The table lists 11 crystals that contain tellurium. For each one it gives the volume per atom, band gap and maximum zone-centre phonon frequency without LO shift. All values were calculated with r2SCAN in the unnamed code. Keep in mind that a calculated crystal is not always a real one. These results do not show whether each can be made, and some exist only on paper.

| crystal | structure | volume per atom (Å³) | band gap (eV) | max. phonon at Γ, no LO shift (cm⁻¹) |
|---|---|---|---|---|
| BeCd5Te4Se2 | P3m1 | 30.96 | 0.72 | 451 |
| Ag2SnTe3 | Cmc2_1 | 33.67 | 0.24 | 193 |
| ZnHgTeSe | P3m1 | 28.91 | 0.00 | 174 |
| In2TeSe | P4/mmm | 27.83 | 0.00 | 135 |
| ZrSnTe | P4/nmm | 24.55 | 0.00 | 211 |
| MgZnCd2Te4 | Amm2 | 33.13 | 1.50 | 257 |
| Sn2TeS | P4/mmm | 28.76 | 0.00 | 98 |
| AlAgTe2 | P3m1 | 27.01 | 0.24 | 298 |
| ZnCdTeSe | P3m1 | 28.73 | 0.36 | 183 |
| MgZnTe2 | Pmc2_1 | 31.19 | 2.17 | 260 |
| BaSrTe2 | R-3m | 40.79 | 2.03 | 133 |

There is a clear trend. A larger volume per atom tends to come with a larger band gap. A few crystals may break it. Not every crystal fits. ZnHgTeSe has a larger volume per atom than AlAgTe2, 28.91 Å³ against 27.01 Å³. Yet its band gap is smaller, 0.00 eV against 0.24 eV. A further case involves Ag2SnTe3 and BeCd5Te4Se2. With a volume per atom of 33.67 Å³, Ag2SnTe3 is ahead of BeCd5Te4Se2, which has 30.96 Å³. But the band gap of Ag2SnTe3 comes to 0.24 eV, and that of BeCd5Te4Se2 to 0.72 eV. So the band gap of Ag2SnTe3 is smaller.